## Formation energy and density of states near the Fermi level of crystals of space group Cmc2_1

For 6 crystals of space group Cmc2_1 we have calculated the formation energy and density of states near the Fermi level with PBE, using GPAW, and the results are collected in the following table. The mean atomic mass needs no calculation of this kind, since the formula determines it.

```
crystal    formation energy (eV/atom)  mean atomic mass (u)  DOS within 0.2 eV of the Fermi level (states/eV per atom)
WP2                            −0.404                  81.9                                                      0.185
MoAsP                          −0.412                  67.3                                                      0.180
InCdAgSb2                       0.054                 115.7                                                      0.371
Co3Ru                           0.107                  69.5                                                      1.258
Co3Rh                           0.029                  69.9                                                      0.984
Co3Ir                           0.009                  92.3                                                      1.117
```

Of all the crystals in the table, Co3Ru has the highest density of states near the Fermi level, 1.258 states/eV per atom, and MoAsP the lowest, 0.180 states/eV per atom. Crystals with a higher density of states near the Fermi level tend to have a higher formation energy as well, though the rule is not without exceptions. Co3Ir is an exception: its density of states near the Fermi level is higher than that of InCdAgSb2 (1.117 states/eV per atom against 0.371 states/eV per atom), yet its formation energy is lower, 0.009 eV/atom against 0.054 eV/atom. Taking the 3 crystals that contain cobalt on their own, we find a mean density of states near the Fermi level of 1.120 states/eV per atom. For the remaining crystals the mean is 0.245 states/eV per atom.